### Table of elastic constant C11 and effective hole mass for crystals that contain sulfur

Listed here are 9 crystals that contain sulfur with their elastic constant C11 and effective hole mass. I obtained every value from PBE+D3(BJ) calculations run in Quantum ESPRESSO.

| crystal | structure | C11 (GPa) | hole mass (mₑ) |
|---|---|---|---|
| Al2SeS | R3m | 102.8 | 0.51 |
| AlGaSeS | P3m1 | 101.6 | 0.41 |
| SnSeS | P3m1 | 113.5 | 0.70 |
| GaInS2 | P-6m2 | 88.1 | 0.36 |
| Al4SeS3 | P3m1 | 107.0 | 0.56 |
| In4SeS3 | P3m1 | 70.2 | 0.22 |
| Sn3Se4S2 | R3 | 109.9 | 0.58 |
| Al2SeS | P-6m2 | 103.4 | 0.51 |
| GaInS2 | P-3m1 | 88.0 | 0.31 |

Crystals with a larger effective hole mass mostly have a higher elastic constant C11 as well. SnSeS has the largest effective hole mass in the table, at 0.70 mₑ, and In4SeS3 the smallest, at 0.22 mₑ. The 3 crystals that contain indium have a mean effective hole mass of 0.30 mₑ, against 0.55 mₑ for the others.